### Table of volume per atom, basal-plane phonon-limited resistivity at 300 K and product of resistivity and mean free path for crystals of space group I4_1/amd

We use the unnamed code to calculate, with PBEsol, the volume per atom, basal-plane phonon-limited resistivity at 300 K and product of resistivity and mean free path of 7 crystals of space group I4_1/amd. The table collects the results.

| crystal | volume per atom (Å³) | basal-plane phonon-limited resistivity at 300 K (μΩ cm) | resistivity × mean free path (×10⁻¹⁶ Ω m²) |
|---|---|---|---|
| Ti2N | 12.33 | 28.97 | 18.161 |
| PtRh | 14.26 | 7.04 | 3.838 |
| Sc2O | 15.11 | 60.73 | 17.689 |
| LiAg | 15.54 | 7.38 | 10.419 |
| NbAl | 16.51 | 35.11 | 13.269 |
| LaGe2 | 23.27 | 45.89 | 17.074 |
| Sn | 26.86 | 8.59 | 8.259 |

On the whole, the crystals with the larger product of resistivity and mean free path also have the higher basal-plane phonon-limited resistivity at 300 K. Compare Ti2N and LaGe2. The product of resistivity and mean free path of Ti2N is larger, 18.161 ×10⁻¹⁶ Ω m² against 17.074 ×10⁻¹⁶ Ω m², but its basal-plane phonon-limited resistivity at 300 K is lower: 28.97 μΩ cm against 45.89 μΩ cm. Of all entries, Sc2O shows the highest basal-plane phonon-limited resistivity at 300 K (60.73 μΩ cm), while PtRh shows the lowest basal-plane phonon-limited resistivity at 300 K (7.04 μΩ cm).